**Results for point defects in crystals that contain germanium: distance to the site's neighbours and change in volume per atom**

Calculations with LDA in CP2K provide the distance to the site's neighbours and change in volume per atom of 13 point defects in crystals that contain germanium, which are set out in the table below.

| crystal | crystal structure | defect | mean distance to neighbours (Å) | change in volume (%) |
|---|---|---|---|---|
| GeSb2Te4 | R-3m | Ga-doped, cell of 28 atoms | 2.8952 | -0.3 |
| CdGeO3 | R-3 | 25% Sb | 2.5828 | 7.2 |
| Ti4Ni4Si3Ge | Pm | 25% Ag | 2.6984 | 5.2 |
| Si3GeO8 | P2/m | 8.33% B | 1.9061 | 0.5 |
| Ge | P6_3/mmc | Co-doped, cell of 48 atoms | 2.2265 | -0.9 |
| GeBi2Te4 | R-3m | 25% Hg | 3.0450 | -3.0 |
| Si3Ge3Sn2 | P3m1 | 8.33% As | 2.5187 | 0.8 |
| SiGe4 | C2/m | 25% As | 2.4781 | 1.9 |
| Si4GeC3 | P-43m | 6.25% Ga | 2.1250 | 0.7 |
| Si7Ge | Pmm2 | As-doped, cell of 32 atoms | 2.4060 | -0.3 |
| Mg2Ge | antifluorite | Ga-doped, cell of 24 atoms | 2.7115 | -0.2 |
| GaGe2BiTe5 | P3m1 | 5% Br | 3.1264 | 0.4 |
| GeSb2Te2S2 | R3m | Sn-doped, cell of 28 atoms | 2.9312 | 1.5 |

No clear relation between the change in volume per atom and the distance to the site's neighbours emerges from these results. The largest change in volume per atom in the table is found for CdGeO3 with 25% Sb, namely 7.2 %, and the smallest for GeBi2Te4 with 25% Hg, namely -3.0 %.